This brief records the work function, density of states near the Fermi level and surface energy calculated for 8 films that contain titanium. All values came from r2SCAN calculations run in VASP 6.6.1.

| crystal | crystal structure | film | work function (eV) | DOS within 0.2 eV of the Fermi level (states/eV per atom) | surface energy (J/m²) |
|---|---|---|---|---|---|
| HfTi2CN2(010) | Immm | 8.8 Å | 2.854 | 0.31 | 1.53 |
| Ti2Mo3(100) | C2/m | 12.7 Å | 3.460 | 1.05 | 2.44 |
| Ti3Sn(10-11) | P6_3/mmc | 10.3 Å | 3.490 | 1.19 | 1.98 |
| HfTiN(010) | Cmmm | 11.2 Å | 3.606 | 0.77 | 2.80 |
| TiPdGe(10-10) | P-62m | 18.9 Å | 4.411 | 0.44 | 1.70 |
| TiCu2(001) | Cmcm | 4.4 Å | 4.573 | 0.64 | 1.73 |
| TiAu4(100) | I4/m | 9.7 Å | 5.043 | 0.59 | 1.63 |
| TiNiSi4(101) | P4/mmm | 9.5 Å | 5.085 | 0.40 | 1.47 |

Across the table, the density of states near the Fermi level ranged from 0.31 states/eV per atom for HfTi2CN2(010) to 1.19 states/eV per atom for Ti3Sn(10-11). The surface energy mostly rose with the density of states near the Fermi level across the table. Against this, Ti3Sn(10-11) had a higher density of states near the Fermi level than HfTiN(010) (1.19 states/eV per atom and 0.77 states/eV per atom), while its surface energy was lower (1.98 J/m² and 2.80 J/m²).